Calculated band gap and ionisation energy of films that contain oxygen

The band gap and ionisation energy in this table rest on calculations with PBE in VASP and cover 16 films that contain oxygen.

| crystal | crystal structure | film | band gap (eV) | ionisation energy (eV) |
|---|---|---|---|---|
| LiGaO2(110) | P4/mmm | 8.5 Å | 0.7 | 5.70 |
| SiSnSeO3(100) | – | 9 Å, Se at the surface | 0.5 | 5.15 |
| RbBiO2(001) | C2/c | 5.0 Å | 2.4 | 4.38 |
| Mg2ZnO3(001) | Immm | 13.6 Å | 1.4 | 4.38 |
| CaO(001) | rock salt | 4.8 Å | 2.6 | 3.91 |
| Ge3SeO5(001) | – | 11 Å, Se at the surface | 1.2 | 6.31 |
| LaLu2ScO6(11-20) | – | 8 Å, Sc at the surface | 2.7 | 4.91 |
| GeSnO4(001) | I4_1/a | 5.5 Å | 1.3 | 7.73 |
| HfO2(100) | P4_2/nmc | 10.8 Å | 3.8 | 5.83 |
| NaNO2(010) | Imm2 | 5.5 Å | 2.6 | 6.38 |
| TiO2(100) | C2/m | 5.9 Å | 3.3 | 7.85 |
| Cu2GeO4(101) | I-42m | 4.1 Å | 0.2 | 7.00 |
| Cd2Sn3O8(100) | C2/m | 10.6 Å | 1.5 | 6.35 |
| MgTiO3(100) | C2/m | 19.0 Å | 3.3 | 7.57 |
| Ba2LaTaO6(010) | C2/m | 9.2 Å | 2.0 | 5.00 |
| Ga2O3(100) | C2/m | 12.1 Å | 2.0 | 7.01 |

No clear pattern connects the ionisation energies in this table with the band gaps. The ionisation energy hardly differs between Cu2GeO4(101) and Ga2O3(100), at 7.00 eV and 7.01 eV, while the band gap differs clearly, at 0.2 eV and 2.0 eV.